# Minimum direct gaps of crystals that contain cadmium

The minimum direct gaps in this table come from mBJ calculations in VASP 6.6.1 and cover 14 crystals that contain cadmium. The crystal structures were relaxed with r2SCAN before these calculations. I took the mean atomic mass straight from the formula, not from the calculations.

```
crystal             minimum direct gap (eV)  mean atomic mass (u)
Cd3As2 (P4_2/nmc)                       0.2                    97
Cd2HgTe2Se (P3m1)                       0.5                   127
CdCu2SiTe4 (I-42m)                      1.0                    97
CdPb2Te3 (P-3m1)                        1.3                   152
CdTe (wurtzite)                         1.8                   120
KCdP (P4/nmm)                           1.8                    61
CdPbTe2 (P3m1)                          2.0                   144
In2Cd3SnO8 (Cm)                         2.0                    58
Cd3SeS2 (R3)                            2.3                    80
Ga2CdS4 (spinel)                        2.9                    54
MgZnCd2S4 (P3m1)                        3.0                    55
Li2CdSnS4 (Pmn2_1)                      3.2                    47
MgZn2CdS4 (P3m1)                        3.2                    49
CdTiO3 (R-3)                            4.2                    42
```

I see a general tendency for a higher mean atomic mass to go with a smaller minimum direct gap. One exception is CdPbTe2: its mean atomic mass is higher than that of Cd3As2 (144 u against 97 u), yet its minimum direct gap is larger (2.0 eV against 0.2 eV). Minimum direct gap ranges from 0.2 eV for Cd3As2 up to 4.2 eV for CdTiO3.